Maximum atomic spin moment and maximum gap near the Fermi level of silver-doped crystals

The maximum atomic spin moment and maximum gap near the Fermi level shown here were obtained from HSE06 calculations in VASP 6.6.1 for 7 silver-doped crystals. The crystal structures used here had been relaxed beforehand with PBE.

| crystal | crystal structure | defect | max. spin moment of an atom (μB) | max. gap near the Fermi level (eV) |
|---|---|---|---|---|
| Mg3ZnF8 | Pmmm | Ag-doped, cell of 36 atoms | 0.689 | 3.8 |
| Si3GeO8 | C2 | Ag-doped, cell of 24 atoms | 0.315 | 2.8 |
| Mg4GeSnO8 | P3m1 | Ag-doped, cell of 28 atoms | 0.453 | 1.7 |
| MgZn3O4 | P3m1 | Ag-doped, cell of 32 atoms | 0.286 | 1.7 |
| Cs4PdPtC4 | P-3m1 | Ag-doped, cell of 40 atoms | 0.038 | 1.6 |
| SnSiO4 | Cmmm | Ag-doped, cell of 24 atoms | 0.180 | 1.3 |
| CaPdBr6 | R-3 | Ag-doped, cell of 32 atoms | 0.175 | 0.5 |

Crystals with a larger maximum gap near the Fermi level tended to have a larger maximum atomic spin moment as well. An exception to this was Ag-doped Si3GeO8: its maximum gap near the Fermi level (2.8 eV) was larger than that of Ag-doped Mg4GeSnO8 (1.7 eV), but its maximum atomic spin moment (0.315 μB) was smaller than that of Ag-doped Mg4GeSnO8 (0.453 μB). Of all the crystals in the table, Ag-doped Mg3ZnF8 had the largest maximum gap near the Fermi level (3.8 eV), and Ag-doped CaPdBr6 had the smallest maximum gap near the Fermi level (0.5 eV).